Calculated maximum atomic spin moment, density of states near the Fermi level, maximum shift of a host atom and outward shift of the neighbours for point defects in crystals that contain platinum

The table lists maximum atomic spin moment, density of states near the Fermi level, maximum shift of a host atom and outward shift of the neighbours for 8 point defects in crystals that contain platinum. All values were calculated with PBEsol in the unnamed plane-wave code.

| crystal | crystal structure | defect | max. spin moment of an atom (μB) | DOS within 0.4 eV of the Fermi level (states/eV per atom) | max. shift of a host atom (Å) | mean outward shift of neighbours (Å) |
|---|---|---|---|---|---|---|
| NiPt3 | Cu3Au type | Ni vacancy, cell of 31 atoms | 0.72 | 1.432 | 0.0 | −0.024 |
| CoNiPt2 | Cmmm | Pt vacancy (site 1 of 2), cell of 31 atoms | 1.96 | 1.335 | 0.1 | −0.054 |
| Co2NiPt | Pmmm | Ni-on-Co antisite, cell of 32 atoms | 1.80 | 1.158 | 0.0 | 0.006 |
| CrPt | P4/mmm | Cr-on-Pt antisite, cell of 32 atoms | 0.86 | 1.124 | 0.1 | −0.089 |
| MnPt8 | I4/mmm | Pt vacancy (next to 2 Mn and 10 Pt), cell of 26 atoms | 3.62 | 1.117 | 0.1 | −0.059 |
| Fe6AuPt | P4/mmm | Fe vacancy (next to 8 Fe and 4 Pt), cell of 31 atoms | 2.71 | 1.039 | 0.0 | −0.032 |
| Mn2Ni5Pt | P4/mmm | Ni vacancy (next to 4 Mn and 8 Ni), cell of 31 atoms | 3.19 | 1.029 | 0.0 | −0.018 |
| FeNiPt2 | P4/mmm | Pt vacancy, cell of 31 atoms | 3.17 | 0.912 | 0.1 | −0.055 |

0.006 Å for the Ni-on-Co antisite in Co2NiPt is the largest outward shift of the neighbours listed. The smallest is −0.089 Å, for the Cr-on-Pt antisite in CrPt. Mostly, the maximum shift of a host atom is smaller in crystals whose outward shift of the neighbours is larger. Mean outward shift of the neighbours: −0.029 Å for the 5 crystals that contain nickel, −0.060 Å for the others.